Table of band gap and ionisation energy for films with (11-20) faces

Here we give the band gap and ionisation energy of 14 films with (11-20) faces. The values come from HSE06 calculations in VASP. The crystal structures were relaxed beforehand with r2SCAN.

| crystal | crystal structure | film | band gap (eV) | ionisation energy (eV) |
|---|---|---|---|---|
| Al3SbAs2(11-20) | P3m1 | 8.3 Å | 1.6 | 5.6 |
| GaInSb2(11-20) | R3m | 6.8 Å | 0.6 | 5.0 |
| Al2GaSb3(11-20) | P3m1 | 4.3 Å | 2.0 | 5.5 |
| ScInO3(11-20) | R3m | 3.4 Å | 3.6 | 6.7 |
| BaAgAs(11-20) | P6_3/mmc | 6.8 Å | 0.5 | 3.9 |
| Al2In3As3P2(11-20) | R3m | 6.2 Å | 1.2 | 5.7 |
| MgO(11-20) | wurtzite | 9.9 Å | 4.6 | 6.7 |
| Sc3AlN4(11-20) | R-3m | 4.7 Å | 0.9 | 3.8 |
| Sr2Au2AsP(11-20) | P-6m2 | 6.6 Å | 0.4 | 4.2 |
| LiTaO3(11-20) | R3c | 10.4 Å | 5.0 | 7.9 |
| In2AsP(11-20) | R3m | 10.6 Å | 1.5 | 5.4 |
| Si(11-20) | R-3 | 16.4 Å, H-capped | 0.8 | 4.7 |
| Cd4Te2SeS(11-20) | R3m | 4.4 Å | 2.8 | 6.1 |
| In5Sb3As2(11-20) | R3m | 6.7 Å | 0.9 | 5.1 |

The band gap is largest for LiTaO3(11-20) (5.0 eV) and smallest for Sr2Au2AsP(11-20) (0.4 eV). In most cases, a crystal with a higher ionisation energy also has a larger band gap. This is a tendency, not a law.

Compare GaInSb2(11-20) and Sc3AlN4(11-20): ionisation energy 5.0 eV and 3.8 eV, band gap 0.6 eV and 0.9 eV. Here the crystal with the higher ionisation energy has the smaller band gap, against the trend. A further case does not fit either. For Al2In3As3P2(11-20) the ionisation energy is 5.7 eV, and for Al2GaSb3(11-20) it is 5.5 eV. The ionisation energy of Al2In3As3P2(11-20) is therefore higher. Its band gap, however, is smaller: 1.2 eV for Al2In3As3P2(11-20) and 2.0 eV for Al2GaSb3(11-20).